For each of 11 crystals of the CdI2 type, the workflow calculated the minimum direct gap, lattice parameter c and volume per atom with r2SCAN+rVV10, using VASP 6.6.1. The results are collected in the following table.

| crystal | minimum direct gap (eV) | c (Å) | volume per atom (Å³) |
|---|---|---|---|
| CdI2 | 3.08 | 6.8996 | 36.041 |
| SnSe2 | 1.46 | 6.2318 | 26.308 |
| ZrSe2 | 1.34 | 6.1880 | 25.677 |
| HfSe2 | 1.78 | 6.2096 | 25.195 |
| SnS2 | 2.22 | 5.9653 | 23.032 |
| ZrS2 | 1.81 | 5.8552 | 22.820 |
| HfS2 | 2.21 | 5.8688 | 22.243 |
| TiS2 | 0.64 | 5.7257 | 19.244 |
| HfO2 | 5.48 | 4.5335 | 13.528 |
| PdO2 | 1.61 | 4.1010 | 11.066 |
| NiO2 | 1.35 | 4.2937 | 9.574 |

Among all entries, CdI2 shows the largest volume per atom and NiO2 the smallest volume per atom, with values of 36.041 Å³ and 9.574 Å³ respectively. For most pairs of crystals in the table, the one whose volume per atom is larger also has the larger lattice parameter c. A counterexample appears with ZrSe2 and HfSe2: with 25.677 Å³ against 25.195 Å³, ZrSe2 has the larger volume per atom, and still its lattice parameter c is smaller, at 6.1880 Å compared with 6.2096 Å. A mean volume per atom of 11.389 Å³ is found for the 3 crystals that contain oxygen, and one of 25.070 Å³ for the remaining crystals. The series TiS2 19.244 Å³, ZrS2 22.820 Å³, HfS2 22.243 Å³ differs in a single element that descends one group, but along it the volume per atom does not move consistently in either direction.